Calculations with WC in SIESTA give the formation energy, lattice parameter a and density shown here. The set holds 11 crystals of space group P3m1 that contain selenium. Mean atomic mass needs no calculation. The formula alone gives it.

| crystal | formation energy (eV/atom) | a (Å) | mean atomic mass (u) | density (g/cm³) |
|---|---|---|---|---|
| Zn3Hg3Te5Se | −0.20 | 4.399 | 126.24 | 7.0 |
| ZnSnTeSe | −0.22 | 4.303 | 97.67 | 4.9 |
| ZnHg3Se4 | −0.31 | 4.267 | 122.88 | 7.4 |
| ZnCd3Se4 | −0.55 | 4.252 | 89.81 | 5.5 |
| Zn5CdTe3Se3 | −0.39 | 4.218 | 88.25 | 5.5 |
| MnHgSeS | −0.32 | 4.187 | 91.64 | 6.0 |
| Mg2SeS | −1.36 | 4.141 | 39.91 | 2.7 |
| ZnCdSeS | −0.61 | 4.037 | 72.21 | 5.0 |
| Zn3Hg3SeS5 | −0.46 | 4.001 | 86.43 | 6.2 |
| MgHg2Se2S | −0.69 | 3.909 | 102.58 | 8.1 |
| Zn3SeS2 | −0.73 | 3.879 | 56.54 | 4.5 |

Lattice parameter a and formation energy tend to move together. Where the lattice parameter a is larger, the formation energy is mostly higher. Not every crystal fits. ZnCd3Se4 has a larger lattice parameter a than MnHgSeS (4.252 Å against 4.187 Å), but a lower formation energy (−0.55 eV/atom against −0.32 eV/atom). A caution: some of these crystals exist only on paper. Calculations of this kind do not show which ones can be made.